**The effective hole mass and formation energy of crystals of space group P1**

For 16 crystals of space group P1, the effective hole mass and formation energy were calculated with PBEsol in VASP, and the results are collected in the following table. The mean atomic mass is included for comparison. It is obtained from the formula rather than from the calculations.

```
crystal,hole mass (mₑ),mean atomic mass (u),formation energy (eV/atom)
ZrHf3O8,1.91,62.89,-3.6582
Mg3ZnSi2Sn2O12,2.56,31.19,-2.3174
K4ZnCd3O6,0.62,46.79,-1.2283
Al3InB2N6,0.93,25.12,-1.0365
Li2AlGaTeSe3,0.46,59.39,-0.8765
Mg4SiGe3N8,1.74,28.45,-0.8678
GaInP2N4O2,1.77,33.45,-0.7863
Zn4Cd6TeSe3S6,0.23,74.64,-0.6157
MgZn3Hg2Se6,0.15,91.29,-0.5882
MgZnCd2Te3Se,0.22,97.03,-0.5452
SiGe3As4O2,0.43,57.77,-0.4566
Al6GaBP8,0.33,30.64,-0.4538
AlGa6InAs4P4,0.14,61.48,-0.3461
Al2GaIn3As4P2,0.13,69.15,-0.3032
GePbBi2Te5,0.19,148.42,-0.1643
Si22GeSn,0.21,33.72,0.0265
```

Crystals with a higher formation energy tend to have a smaller effective hole mass. The tendency does not hold for GaInP2N4O2 and K4ZnCd3O6. Here GaInP2N4O2 has the higher formation energy (-0.7863 eV/atom, against -1.2283 eV/atom for K4ZnCd3O6), but its effective hole mass, 1.77 mₑ, is larger than the 0.62 mₑ found for K4ZnCd3O6.

Some of these crystals exist only on paper, and calculations of this kind do not show which of them can be made.